Table of c-axis phonon-limited resistivity at 300 K, basal-plane Drude plasma energy and bulk modulus for crystals that contain aluminium

The following table covers 8 crystals that contain aluminium and gives their c-axis phonon-limited resistivity at 300 K, basal-plane Drude plasma energy and bulk modulus as calculated with PBEsol in the unnamed plane-wave code.

| crystal | structure | c-axis phonon-limited resistivity at 300 K (μΩ cm) | basal-plane Drude plasma energy (eV) | bulk modulus (GPa) |
|---|---|---|---|---|
| Al2RhIr | P3m1 | 39.2 | 6.7 | 176.6 |
| Al3PtRu2 | P4/mmm | 12.2 | 5.9 | 214.8 |
| AlGa2Co2 | P-3m1 | 19.1 | 4.9 | 153.6 |
| Al3Ni2Ru | P4/mmm | 14.4 | 5.9 | 185.0 |
| Al4CuRh | I422 | 22.9 | 6.8 | 126.5 |
| AlRu | NiAs type | 3.0 | 5.1 | 207.2 |
| AlCo2Ge2 | P-3m1 | 15.2 | 4.3 | 156.6 |
| TiAl2Cu | P-6m2 | 95.3 | 5.0 | 118.2 |

Al3PtRu2 tops the table in bulk modulus with 214.8 GPa. TiAl2Cu sits at the bottom with 118.2 GPa. In general, where the c-axis phonon-limited resistivity at 300 K is higher, the bulk modulus is lower. The trend fails for Al2RhIr against AlGa2Co2: Al2RhIr leads in c-axis phonon-limited resistivity at 300 K (39.2 μΩ cm against 19.1 μΩ cm), but its bulk modulus is higher (176.6 GPa against 153.6 GPa).